### Crystals that contain oxygen: Fermi velocity and density of states near the Fermi level

For this report, 18 crystals that contain oxygen were studied. Their Fermi velocity and density of states near the Fermi level, as calculated with r2SCAN in VASP, are shown in the table. The crystal structures used here had been relaxed beforehand with a different method, LDA. The mean atomic mass in the table is not a result of the calculations. It follows directly from the formula of each crystal.

```
crystal          mean atomic mass (u)  mean Fermi velocity (×10⁵ m/s)  DOS within 0.2 eV of the Fermi level (states/eV per atom)
VO (rock salt)                     33                             4.6                                                        1.1
CoO (rock salt)                    37                             1.0                                                        1.7
WClO2 (P4/mmm)                     63                             6.5                                                        0.3
LiInTeO (Pmm2)                     66                             4.6                                                        0.2
Fe2CO (R-3m)                       35                             1.8                                                        0.8
CuPbO2 (P4/mmm)                    76                             5.3                                                        0.3
FeO (rock salt)                    36                             3.6                                                        0.5
CaCuO2 (P4/mmm)                    34                             6.9                                                        0.2
BaSiCO (P3m1)                      48                             2.4                                                        0.8
NbO2 (fluorite)                    42                             2.0                                                        1.1
WBrO2 (P4/mmm)                     74                             5.8                                                        0.4
CuO (P4_2/mmc)                     40                             3.0                                                        0.5
SrSiCO (P3m1)                      36                             1.5                                                        0.9
CdCuO2 (P4/mmm)                    52                             6.6                                                        0.2
EuSiCO (P3m1)                      52                             1.8                                                        0.8
V2CO (R-3m)                        32                             4.3                                                        0.5
WO2F (P4/mmm)                      59                             6.4                                                        0.3
HfMoCO (P3m1)                      76                             2.4                                                        0.4
```

The Fermi velocity and the density of states near the Fermi level tend to move in opposite directions, so a higher Fermi velocity usually comes with a lower density of states near the Fermi level. VO departs from this tendency: its Fermi velocity is higher than that of HfMoCO (4.6 ×10⁵ m/s against 2.4 ×10⁵ m/s), yet its density of states near the Fermi level is higher (1.1 states/eV per atom against 0.4 states/eV per atom). Likewise, WClO2 does not follow the pattern when it is compared with LiInTeO. With 6.5 ×10⁵ m/s for WClO2 and 4.6 ×10⁵ m/s for LiInTeO, WClO2 has the higher Fermi velocity, but its density of states near the Fermi level is higher (0.3 states/eV per atom against 0.2 states/eV per atom). The mean Fermi velocity is 6.2 ×10⁵ m/s for the 3 crystals that contain tungsten and 3.5 ×10⁵ m/s for the others. Of the crystals in the table, CaCuO2 has the highest Fermi velocity, at 6.9 ×10⁵ m/s, and CoO has the lowest Fermi velocity, at 1.0 ×10⁵ m/s.